**The minimum direct gap and volume per atom of crystals of four elements**

The values in the table below are the minimum direct gap and volume per atom of 14 crystals of four elements, calculated with PBEsol using VASP. The column with the mean atomic mass needs no calculation, as it is fixed by the formula.

```
crystal	minimum direct gap (eV)	mean atomic mass (u)	volume per atom (Å³)
ZnAu2SiS4 (Pmn2_1)	1.43	76.96	20.11
CaZn2CdO4 (Pm)	0.94	43.41	13.62
Ge6Te2Se3S (Pm)	0.17	80.00	22.84
NaLaZr2O6 (Imm2)	3.84	44.03	13.36
Mg3ZnSe2S2 (P3m1)	1.96	45.04	23.38
Y2Tl2S3O (Pm)	1.82	87.34	23.61
KLaSiS4 (P2_1/m)	2.53	47.76	25.08
BaSrFeH6 (F-43m)	1.18	31.87	12.17
Pt4Te3SeS4 (R3m)	0.68	114.19	23.97
GePb4TeSe4 (R3m)	0.25	134.49	27.91
SrCaTi2O6 (Cmcm)	2.09	31.94	11.46
Mg2SiSnP4 (I-4)	1.57	39.91	22.72
Sc4GaInN6 (C2/m)	1.50	37.37	11.17
Cs2InCuCl6 (P-3m1)	1.02	65.69	27.58
```

The volume per atom and the mean atomic mass broadly go together here, so that a larger volume per atom usually comes with a higher mean atomic mass. Not every pair fits, though. Mg3ZnSe2S2 has a volume per atom of 23.38 Å³ and ZnAu2SiS4 one of 20.11 Å³, so Mg3ZnSe2S2 is the one with the larger volume per atom, and still its mean atomic mass of 45.04 u is lower than the 76.96 u of ZnAu2SiS4. KLaSiS4 and Ge6Te2Se3S go against it too, since KLaSiS4 has the larger volume per atom (25.08 Å³ against 22.84 Å³) and yet its mean atomic mass is lower than that of Ge6Te2Se3S (47.76 u against 80.00 u).